### Calculated values of mean nearest-neighbour distances for a set of crystals that contain silicon

We ran PET-OMat-S calculations in UPET for 11 crystals that contain silicon, and the table shows the resulting mean nearest-neighbour distances. Unlike the other columns, the mean atomic mass is worked out from the formula alone.

| crystal | mean nearest-neighbour distance (Å) | mean atomic mass (u) |
|---|---|---|
| TiSiO4 (Pmc2_1) | 1.69 | 23.32 |
| SiGeO4 (P2_1/c) | 1.80 | 27.45 |
| Zr2HfSi3N8 (P1) | 1.81 | 39.80 |
| WSiN2 (P3m1) | 1.82 | 59.98 |
| VCo2NiSi2 (P2_1/m) | 2.32 | 47.28 |
| CaCoNiSi2 (I-4m2) | 2.45 | 42.77 |
| SiGe5 (I-4m2) | 2.46 | 65.21 |
| PdPtSi (P4/nmm) | 2.48 | 109.86 |
| Pd3Pt3Si2Ge (Pm) | 2.49 | 114.81 |
| SiGe2Sn (I2_12_12_1) | 2.51 | 73.01 |
| YAl2SiGe (P3m1) | 2.61 | 48.72 |

On the whole, mean nearest-neighbour distance and mean atomic mass rise together here: a larger mean nearest-neighbour distance usually comes with a higher mean atomic mass. The trend does not hold for YAl2SiGe and PdPtSi. YAl2SiGe has a larger mean nearest-neighbour distance than PdPtSi (2.61 Å and 2.48 Å). Its mean atomic mass of 48.72 u is still lower than the 109.86 u of PdPtSi. Although PdPtSi and SiGe2Sn match closely in mean nearest-neighbour distance, at 2.48 Å and 2.51 Å, they differ clearly in mean atomic mass, at 109.86 u and 73.01 u.